**Results on minimum direct gaps for crystals that contain oxygen**

For 10 crystals that contain oxygen, the minimum direct gaps have been calculated with LAK, using VASP. The results are collected in the table below. Before the present calculations, PBEsol had been used to relax the crystal structures. The mean atomic mass is included for reference. It is obtained from the formula and does not depend on the calculations.

```
crystal    structure  mean atomic mass (u)  minimum direct gap (eV)
YSc3O6            R3                 31.98                      5.1
Mg5ZnO6         Cmmm                 23.57                      5.0
Sc2AlInO6         R3                 32.77                      4.5
LaYAl2O6      P4/mmm                 37.78                      4.2
Li2TaAsO6         R3                 36.57                      4.1
Mg4ZrSiO8       C2/m                 24.61                      4.0
Ba2ZnWO6       Fm-3m                 61.99                      3.6
Ga2O3            R3m                 37.49                      2.9
Sc2ZrPbO6        R32                 48.43                      2.9
NaIBr2O2        Cmcm                 56.95                      2.6
```

A higher mean atomic mass is, for the most part, accompanied by a smaller minimum direct gap. The comparison of Sc2AlInO6 with Mg4ZrSiO8 runs against this tendency. Although the mean atomic mass of Sc2AlInO6 is higher, at 32.77 u compared with 24.61 u, its minimum direct gap of 4.5 eV is larger than the 4.0 eV of Mg4ZrSiO8. An almost identical mean atomic mass, 37.78 u for LaYAl2O6 and 37.49 u for Ga2O3, does not lead to a similar minimum direct gap. The values are 4.2 eV and 2.9 eV. The minimum direct gap ranges from 2.6 eV for NaIBr2O2 to 5.1 eV for YSc3O6.